Comparing c-axis Drude plasma energy and density among crystals of space group P-3m1

Below, 11 crystals of space group P-3m1 are compared by their c-axis Drude plasma energy and density, each calculated with PBEsol as implemented in VASP 6.6.1.

| crystal | c-axis Drude plasma energy (eV) | density (g/cm³) |
|---|---|---|
| InAg | 7.884 | 9.025 |
| In3Ag2 | 7.870 | 8.354 |
| CuPdSn2 | 6.261 | 8.895 |
| Al3Ni2Ru | 5.200 | 6.754 |
| NiAuSn2 | 4.996 | 10.652 |
| Sc2Al3Ni | 4.912 | 3.906 |
| In3Pt2 | 4.100 | 12.305 |
| CaAl2Ga2 | 4.012 | 3.538 |
| SrCu2Sb2 | 3.787 | 6.361 |
| CaAl2Si2 | 1.836 | 2.417 |
| Sc2C | 1.781 | 3.207 |

Broadly, crystals with a higher c-axis Drude plasma energy also tend to have a higher density. Still, there are departures from the trend, such as In3Ag2 and In3Pt2. Here In3Ag2 has the higher c-axis Drude plasma energy, at 7.870 eV against 4.100 eV, while its density is lower, at 8.354 g/cm³ against 12.305 g/cm³. The c-axis Drude plasma energy of NiAuSn2, 4.996 eV, is close to that of Sc2Al3Ni, 4.912 eV. Their density values, however, are clearly apart (10.652 g/cm³ for NiAuSn2 and 3.906 g/cm³ for Sc2Al3Ni). Of the crystals in the table, 4 contain aluminium. Their mean density is 4.154 g/cm³, against 8.400 g/cm³ for the others. The highest density in the table belongs to In3Pt2 (12.305 g/cm³), and the lowest to CaAl2Si2 (2.417 g/cm³).